## Data set on crystals of space group P3m1: estimated Vickers hardness and lattice parameter a

Calculated values of estimated Vickers hardness and lattice parameter a are given for 16 crystals of space group P3m1. All calculations were carried out in SevenNet 0.13.0 at the SevenNet-0 level.

```
crystal      estimated Vickers hardness (GPa)   a (Å)
Al2GaN3                                  14.6  3.1441
Al3AsN2                                   6.3  3.2086
AlGaInN3                                 11.4  3.2955
AlGa3In2N6                               10.7  3.3154
AlGaBAs3                                  4.9  3.8015
AlGa2P3                                   4.3  3.8932
Si7Ge3Sn2                                 4.0  3.9886
Al3SbAs2                                  3.7  4.1507
AlGaInAs3                                 3.3  4.1608
Ga3SbAs2                                  2.8  4.1631
Al3Sb2As                                  3.1  4.2788
In4As3P                                   2.8  4.3215
AlInSbAs                                  2.6  4.3997
Al2Ga3InSb6                               2.3  4.4488
AlIn2Sb2As                                2.1  4.4936
AlGaInSb3                                 2.1  4.4970
```

In general, the estimated Vickers hardness is lower where the lattice parameter a is larger. Compare AlGaInN3 and Al3AsN2: the lattice parameter a is larger for AlGaInN3 (3.2955 Å against 3.2086 Å), whereas the estimated Vickers hardness of AlGaInN3 is higher (11.4 GPa against 6.3 GPa). This does not follow the tendency. Averaged over the 4 crystals that contain nitrogen, the estimated Vickers hardness is 10.8 GPa. For the remaining crystals the mean is 3.2 GPa.